**Log entry, crystals of four elements: formation energy and mean nearest-neighbour distance**

For this entry we calculated the formation energy and mean nearest-neighbour distance of 13 crystals of four elements, using PET-OMat-S as implemented in UPET. The mean atomic mass is not a calculated result. It follows directly from the formula.

| crystal | structure | formation energy (eV/atom) | mean atomic mass (u) | mean nearest-neighbour distance (Å) |
|---|---|---|---|---|
| AlIn4As2N3 | R3m | -0.0114 | 67.81 | 2.251 |
| AlInBAs3 | Imm2 | -0.0148 | 62.90 | 2.362 |
| Mg3Pb2SeS4 | Imm2 | -0.9521 | 69.45 | 2.605 |
| Zn6TeSe3S2 | C2 | -0.6892 | 68.41 | 2.423 |
| Pd3Pt2RuSi3 | Pm | -0.5873 | 99.42 | 2.426 |
| ScMnNi2P2 | Pmc2_1 | -0.8395 | 46.54 | 2.348 |
| GeBiSbSe4 | I-4m2 | -0.1830 | 102.75 | 2.857 |
| CsRbTl2Cl6 | F-43m | -1.4726 | 83.98 | 2.946 |
| Zn4Te2SeS | Pm | -0.5877 | 78.47 | 2.483 |
| TiNiBi2S6 | R3 | -0.5167 | 71.69 | 2.458 |
| BaTaIr6Si4 | P6/mmm | -0.3868 | 132.00 | 2.549 |
| ZrTiCoSi2 | I-4m2 | -0.6559 | 50.84 | 2.480 |
| V12Si2GeSn | Fm-3 | -0.3227 | 53.68 | 2.396 |

On the whole, the mean nearest-neighbour distance goes up as the mean atomic mass goes up. Expect some exceptions. For Pd3Pt2RuSi3 and Mg3Pb2SeS4 the rule breaks down. The mean atomic mass is 99.42 u for Pd3Pt2RuSi3 and 69.45 u for Mg3Pb2SeS4, while the mean nearest-neighbour distance is 2.426 Å for Pd3Pt2RuSi3 and 2.605 Å for Mg3Pb2SeS4, so the mean nearest-neighbour distance of Pd3Pt2RuSi3 is smaller. The mean nearest-neighbour distance ranges from 2.251 Å for AlIn4As2N3 up to 2.946 Å for CsRbTl2Cl6.